## Table: volume per atom and Fermi velocity for crystals that contain aluminium

For this entry we calculated the volume per atom and Fermi velocity of 13 crystals that contain aluminium, using optB86b-vdW as implemented in VASP.

| crystal | volume per atom (Å³) | mean Fermi velocity (×10⁵ m/s) |
|---|---|---|
| Mn3Al (I4/mmm) | 12.1 | 2.510 |
| MnAl (CsCl type) | 12.5 | 2.661 |
| TaAl2Cu (I4/mmm) | 15.4 | 2.742 |
| TiAlCoCu (Pmm2) | 13.0 | 3.095 |
| AlW (Cmme) | 15.7 | 4.760 |
| AlRu (CsCl type) | 13.4 | 5.532 |
| AlNi (CsCl type) | 11.9 | 7.458 |
| AlCu (P3m1) | 13.8 | 8.095 |
| AlCu (CsCl type) | 13.2 | 8.575 |
| AlAg (P3m1) | 16.7 | 8.806 |
| Al2Ni (antifluorite) | 15.1 | 8.958 |
| Al2Pt (antifluorite) | 17.3 | 9.877 |
| AlIn3 (P4/mmm) | 24.3 | 10.731 |

Where the volume per atom is larger, the Fermi velocity is usually higher too. Take TaAl2Cu (volume per atom 15.4 Å³, Fermi velocity 2.742 ×10⁵ m/s) and AlNi (volume per atom 11.9 Å³, Fermi velocity 7.458 ×10⁵ m/s). The first has the larger volume per atom, but its Fermi velocity is lower, which goes against the trend.